We report here the volume per atom and minimum direct gap of 10 crystals of three elements, as calculated at the r2SCAN+D3(BJ) level in GPAW 26.7.0. The column for mean atomic mass requires no calculation, since it is fixed by the formula of each crystal.

| crystal | structure | volume per atom (Å³) | minimum direct gap (eV) | mean atomic mass (u) |
|---|---|---|---|---|
| Ga3AlN4 | P-43m | 11.28 | 2.87 | 36.52 |
| RbMgF3 | cubic perovskite | 13.25 | 8.56 | 33.35 |
| LiBeAs | P4/nmm | 14.14 | 1.75 | 30.29 |
| MgSnO2 | P4mm | 17.25 | 2.48 | 43.75 |
| Cs2SnF6 | Fm-3m | 20.70 | 6.90 | 55.39 |
| MoTeS | P6_3mc | 21.08 | 1.46 | 85.20 |
| Zn2HgS3 | P3m1 | 21.19 | 1.16 | 71.25 |
| Ga2AsP | P3m1 | 21.41 | 1.34 | 61.34 |
| InPS4 | I222 | 25.31 | 2.49 | 45.67 |
| BiTeI | P6_3mc | 38.52 | 1.53 | 154.49 |

Of the crystals considered, BiTeI has the largest volume per atom, at 38.52 Å³, whereas Ga3AlN4, at 11.28 Å³, has the smallest. Crystals with a higher mean atomic mass generally have a larger volume per atom as well. This tendency is not without exceptions. MoTeS has a higher mean atomic mass than InPS4 (85.20 u against 45.67 u), yet its volume per atom is smaller (21.08 Å³ against 25.31 Å³).